Calculated values of density, minimum optical phonon frequency, formation energy and Young's modulus are given for 8 crystals that contain molybdenum. All calculations were carried out in UPET 0.3.1 at the PET-OMAD-S level.

```
crystal     structure  density (g/cm³)  min. optical phonon at Γ (cm⁻¹)  formation energy (eV/atom)  Young's modulus (GPa)
Ti2WMoSi4        Pmm2            7.084                            124.0                       -0.42                 172.15
ZrTiMo2Si4       Pmm2            5.934                             25.5                       -0.42                 173.42
Ti2NbMoSi4       Pmm2            5.621                            127.2                       -0.49                 178.96
TiMo7            P2/m            9.762                            113.2                       -0.07                 222.38
HfMoSi           Ima2           10.424                            108.9                       -0.59                 225.76
ZrHf2MoSi8       C222            6.997                            122.4                       -0.60                 246.73
Zr3MoC4          C2/m            7.267                            134.8                       -0.73                 376.45
W2MoSi6          Immm            8.740                            130.7                       -0.50                 393.29
```

In general, a higher Young's modulus goes with a lower formation energy in this table, although the relation does not hold for every pair. One deviation is found for W2MoSi6 and ZrHf2MoSi8. The Young's modulus is 393.29 GPa for W2MoSi6 and 246.73 GPa for ZrHf2MoSi8, while the formation energy is -0.50 eV/atom and -0.60 eV/atom, so the formation energy of W2MoSi6 is higher despite its higher Young's modulus. The highest formation energy in the table is found for TiMo7 (-0.07 eV/atom), the lowest for Zr3MoC4 (-0.73 eV/atom). The 4 crystals that contain titanium have a mean formation energy of -0.35 eV/atom, the remaining ones a mean of -0.60 eV/atom. A similar Young's modulus does not imply a similar formation energy, as seen for TiMo7 (222.38 GPa, -0.07 eV/atom) and HfMoSi (225.76 GPa, -0.59 eV/atom).